**Silicon-doped crystals: maximum gap near the Fermi level and distance to the site's neighbours**

Below are the maximum gap near the Fermi level and distance to the site's neighbours of 19 silicon-doped crystals. None of these values is measured: each was calculated with PBEsol, using VASP 6.6.1.

```
crystal	crystal structure	defect	max. gap near the Fermi level (eV)	mean distance to neighbours (Å)
VPO5	C2/m	Si-doped, cell of 28 atoms	1.76	1.6395
Ga2AsP	P-4m2	Si-doped, cell of 32 atoms	0.98	2.3789
Zn3AlGaO6	R3m	Si-doped, cell of 44 atoms	1.19	1.7372
AlGaInP3	Imm2	Si-doped, cell of 30 atoms	1.17	2.4806
Al4InSb5	R3m	Si-doped, cell of 30 atoms	0.88	2.4627
GaAs	zinc blende	Si-doped, cell of 32 atoms	0.36	2.4068
Al2SbAs	Pmn2_1	Si-doped, cell of 32 atoms	0.74	2.4357
Mg3SbAs	Pm	Si-doped, cell of 30 atoms	0.26	2.6157
GaInAsP	Pmm2	Si-doped, cell of 32 atoms	0.28	2.4690
ScAl2GaO6	R3	Si-doped, cell of 40 atoms	4.40	1.8356
YSc3InN5	R3m	Si-doped, cell of 30 atoms	0.31	2.5156
GaInP2	P-4m2	Si-doped, cell of 32 atoms	0.74	2.4571
LiAlO2	R-3m	Si-doped, −0.75% biaxial strain in the (0001) plane, cell of 28 atoms	5.68	1.9466
Ga3AsP2	P3m1	Si-doped, cell of 24 atoms	1.03	2.3749
Al4GaSb5	Imm2	Si-doped, cell of 30 atoms	0.95	2.4380
Bi2S2O	–	Si-doped, sheet, cell of 20 atoms	0.91	1.7230
BP	wurtzite	Si-doped, cell of 36 atoms	0.64	2.0129
AlGa2P3	P6_3mc	Si-doped, cell of 36 atoms	1.01	2.4003
Al7Sb3As2P2	R3m	Si-doped, cell of 42 atoms	0.59	2.4397
```

If the crystals are compared in pairs, the one with the larger maximum gap near the Fermi level usually has the smaller distance to the site's neighbours. The trend does not hold everywhere. Compare Si-doped AlGaInP3 and Si-doped BP, with a maximum gap near the Fermi level of 1.17 eV and 0.64 eV respectively. Although Si-doped AlGaInP3 has the larger maximum gap near the Fermi level, its distance to the site's neighbours of 2.4806 Å is larger than the 2.0129 Å found for Si-doped BP. Averaged over the 5 crystals that contain oxygen, the distance to the site's neighbours is 1.7764 Å. The remaining crystals average 2.4206 Å.